Table of lattice parameter a, Young's modulus and transverse speed of sound for crystals of the Cu3Au type

The table lists the lattice parameter a, Young's modulus and transverse speed of sound of 13 crystals of the Cu3Au type, calculated with MACE-MPA-0 in MACE.

\begin{tabular}{lrrr}
\hline
crystal & a (Å) & Young's modulus (GPa) & transverse speed of sound (km/s) \\
\hline
MgGa3 & 4.2128 & 29.93 & 1.44 \\
Zn3Au & 3.9460 & 54.90 & 1.36 \\
La3Al & 4.9821 & 58.77 & 2.00 \\
AuPt3 & 4.0101 & 132.87 & 1.54 \\
Ni3Tc & 3.6302 & 188.55 & 2.72 \\
Co3Ag & 3.6968 & 192.15 & 2.80 \\
NiPt3 & 3.8817 & 205.04 & 2.03 \\
Pd3Ir & 3.9104 & 208.86 & 2.35 \\
Ni3Ge & 3.5763 & 219.44 & 3.05 \\
PtW3 & 3.9769 & 252.20 & 2.17 \\
NbRu3 & 3.9209 & 260.50 & 3.00 \\
VRu3 & 3.8071 & 295.41 & 3.25 \\
TaRu3 & 3.9182 & 306.43 & 2.97 \\
\hline
\end{tabular}

Of the crystals listed, TaRu3 has the highest Young's modulus, at 306.43 GPa, and MgGa3 the lowest Young's modulus, at 29.93 GPa. On the whole, the transverse speed of sound rises with the Young's modulus, though not in every case. An exception is PtW3: its Young's modulus is higher than that of Co3Ag (252.20 GPa against 192.15 GPa), yet its transverse speed of sound is lower (2.17 km/s against 2.80 km/s). Among the crystals, 3 contain ruthenium. Their mean Young's modulus is 287.45 GPa, that of the others 154.27 GPa.